Calculated band gap, surface energy and density of states near the Fermi level of films with (010) faces

Calculations with r2SCAN in VASP 6.6.1 gave the band gap, surface energy and density of states near the Fermi level of the 11 films with (010) faces in this table.

```
crystal            crystal structure    film  band gap (eV)  surface energy (J/m²)  DOS within 0.2 eV of the Fermi level (states/eV per atom)
TiRuO4(010)                     Cmmm   6.6 Å          0.000                  0.653                                                        0.1
TiCoSi4(010)                    Amm2   6.9 Å          0.000                  1.289                                                        0.4
Al2GaInTe3Se(010)               Immm  11.7 Å          0.000                  0.227                                                        0.4
GaNiPdAs(010)                 Pmn2_1  11.3 Å          0.000                  1.338                                                        0.5
Zr3Ru2MoSi3(010)                Amm2  11.8 Å          0.000                  2.633                                                        0.6
MoAsP(010)                    Cmc2_1   5.7 Å          0.000                  1.044                                                        0.6
NiCu2(010)                      Immm  14.1 Å          0.000                  2.055                                                        0.7
VW3(010)                        Cmmm  11.1 Å          0.000                  3.426                                                        0.7
TaW(010)                        P2/m  20.4 Å          0.000                  2.990                                                        0.8
WMo(010)                        Cmme   6.7 Å          0.000                  3.334                                                        0.8
CoNiSi2(010)                  Pmn2_1   5.2 Å          0.000                  2.771                                                        0.9
```

Crystals with a higher surface energy mostly have a higher density of states near the Fermi level. Compare VW3(010) and CoNiSi2(010): VW3(010) has the higher surface energy (3.426 J/m², 2.771 J/m²), but the lower density of states near the Fermi level (0.7 states/eV per atom, 0.9 states/eV per atom). Those that contain tungsten, 3 in all, average 3.250 J/m² in surface energy. The remaining crystals average 1.501 J/m². VW3(010) has the highest surface energy in the table, 3.426 J/m². Al2GaInTe3Se(010) has the lowest surface energy, 0.227 J/m².